This table collects calculated maximum atomic spin moment and change in volume per atom for 13 point defects in crystals that contain chlorine, obtained with r2SCAN+D3(BJ) as implemented in VASP 6.6.1.

```
crystal    crystal structure                      defect  max. spin moment of an atom (μB)  change in volume (%)
BeCl2                   Ibam                      25% Se                              0.53                 2.837
SbI3Cl8                  P-1                    16.7% Se                              0.21                 0.630
TiCl3                    R-3                    12.5% Sn                              0.86                 6.583
ScCl3                    R-3                      25% Zr                              0.50                −0.346
ZnCd2Cl6               P-3m1                    12.5% Ga                              0.44                −0.367
BiSCl                   Pnma                    12.5% Sb                              0.20                 4.433
MgZnCl4                P-4m2                    12.5% Se                              0.54                 2.790
CuBiSCl2                Cmcm                    16.7% Zr                              0.63                −0.810
Bi2BrClO2               P4mm  Pb-doped, cell of 24 atoms                              0.21                 0.526
AlClO                   Pmmn   P-doped, cell of 24 atoms                              0.32                 5.733
NbCl3O               P-42_1m                     12.5% N                              0.55                −0.045
ZrNCl                   R-3m   S-doped, cell of 24 atoms                              0.20                −0.240
ZrCl4                   P2/c  Se-doped, cell of 30 atoms                              0.53                 1.099
```

The maximum atomic spin moment and the change in volume per atom show no clear relation in this table.